A table of minimum direct gap, mean nearest-neighbour distance, ionisation energy and surface energy for films with (100) faces

For 17 films with (100) faces, the minimum direct gap, mean nearest-neighbour distance, ionisation energy and surface energy were calculated with r2SCAN using the unnamed code, and the results are collected in the following table.

```
crystal          crystal structure    film  minimum direct gap (eV)  mean nearest-neighbour distance (Å)  ionisation energy (eV)  surface energy (J/m²)
SiO2(100)                   rutile   8.5 Å                      5.6                                1.726                    9.07                   1.33
WO3(100)                    P4/ncc  13.1 Å                      1.4                                1.787                    8.98                   0.95
GeO2(100)                   rutile  17.7 Å                      2.7                                1.860                    8.71                   1.19
CdSO4(100)                  Pmn2_1   6.5 Å                      4.0                                1.601                    7.95                   0.47
HfO2(100)                   P2_1/c  15.1 Å                      4.2                                2.045                    7.53                   1.92
SiGeN2O(100)                  P2_1   4.8 Å                      3.4                                1.648                    7.11                   1.79
YNbO4(100)                    P2_1  15.3 Å                      3.2                                1.996                    7.06                   1.10
Ga2O3(100)                    Pbcn   3.7 Å                      2.5                                1.895                    6.84                   1.43
ZnCd2S3(100)                    C2  12.0 Å                      2.2                                2.384                    6.29                   0.48
Cd3SeS2(100)                  Imm2   8.4 Å                      2.0                                2.508                    6.17                   0.41
AlGa4P5(100)                  Imm2   5.8 Å                      1.0                                2.335                    5.72                   1.00
In2BAs3(100)                  Imm2   3.9 Å                      1.7                                2.209                    5.23                   0.38
Al2CuAgTe4(100)              I-42m   9.1 Å                      1.1                                2.559                    5.21                   0.79
CuSbS2(100)                   Pnma  15.0 Å                      0.7                                2.335                    5.10                   0.48
Al2GaInN4(100)                 I-4  11.3 Å                      0.8                                1.883                    5.04                   2.86
WSiO4(100)                    Cmmm   6.4 Å                      0.5                                1.824                    5.04                   1.21
SrCu2SiS4(100)               I-42m   9.2 Å                      1.7                                2.280                    5.02                   0.43
```

SiO2(100) has the largest minimum direct gap in the table, 5.6 eV, and WSiO4(100) the smallest minimum direct gap, 0.5 eV. Where the minimum direct gap is larger, the ionisation energy is mostly higher too. An exception to the tendency is found in YNbO4(100) and WO3(100), where the minimum direct gap is larger for YNbO4(100) (3.2 eV versus 1.4 eV) while the ionisation energy of YNbO4(100) is lower (7.06 eV versus 8.98 eV).